Point defects in crystals that contain oxygen compared by maximum gap near the Fermi level and change in volume per atom

Using SIESTA with PBE+D3(BJ), maximum gap near the Fermi level and change in volume per atom were calculated for 12 point defects in crystals that contain oxygen. The table gives the results.

| crystal | crystal structure | defect | max. gap near the Fermi level (eV) | change in volume (%) |
|---|---|---|---|---|
| CsHSO4 | P2_1/c | N-doped, cell of 28 atoms | 4.3 | 1.4 |
| Na2O | antifluorite | Li-doped, cell of 48 atoms | 2.1 | -1.2 |
| Mg3ZnO4 | Pm-3m | Li-doped, cell of 32 atoms | 3.3 | -1.1 |
| MgZn5O6 | P31m | Cl-doped, cell of 36 atoms | 1.4 | 4.0 |
| LiO | P6_3/mmc | S-doped, cell of 32 atoms | 1.4 | 6.4 |
| Mg3Zn5O8 | Imm2 | Bi-doped, cell of 32 atoms | 1.8 | 3.5 |
| Zn3CdO4 | R3m | Li-doped, cell of 32 atoms | 0.5 | -0.9 |
| Cu2O | Pn-3m | 25% N | 0.7 | -1.3 |
| ZnO | zinc blende | 25% Cl | 0.5 | 18.1 |
| Si3SnO8 | Cmmm | B-doped, cell of 24 atoms | 3.1 | 3.8 |
| LaAuO2 | P6_3/mmc | 12.5% Cd | 2.6 | -1.6 |
| IClO | R-3 | N-doped, cell of 36 atoms | 0.7 | 0.0 |

No clear relation between change in volume per atom and maximum gap near the Fermi level shows up in this table.